# Crystals that contain carbon and their effective hole mass and band gap

This table covers 10 crystals that contain carbon. Their effective hole mass and band gap were calculated with TPSS using Quantum ESPRESSO. The crystal structures had been relaxed with r2SCAN before these calculations.

| crystal | structure | hole mass (mₑ) | band gap (eV) |
|---|---|---|---|
| SrMgC2O6 | Pmc2_1 | 2.4 | 4.6 |
| TiSiC2 | P3m1 | 0.4 | 1.1 |
| SrCaC2O6 | Pmc2_1 | 4.0 | 5.2 |
| CaAl2C2 | P-3m1 | 0.5 | 0.8 |
| CaCN2 | R-3m | 0.9 | 4.0 |
| Be2C | antifluorite | 0.3 | 1.1 |
| MgCN2 | R-3m | 1.2 | 4.0 |
| HfSiC2 | P6_3mc | 0.4 | 1.1 |
| BeAl2C2 | P-3m1 | 0.5 | 1.1 |
| ZrSiC2 | P6_3mc | 0.2 | 0.7 |

A larger band gap goes, on the whole, with a larger effective hole mass. Against the trend, Be2C combines a larger band gap than CaAl2C2 (1.1 eV versus 0.8 eV) with a smaller effective hole mass (0.3 mₑ versus 0.5 mₑ).

Averaged over the 3 crystals that contain silicon, the effective hole mass is 0.3 mₑ, against 1.4 mₑ for the rest. In this set the effective hole mass is largest for SrCaC2O6 (4.0 mₑ) and smallest for ZrSiC2 (0.2 mₑ).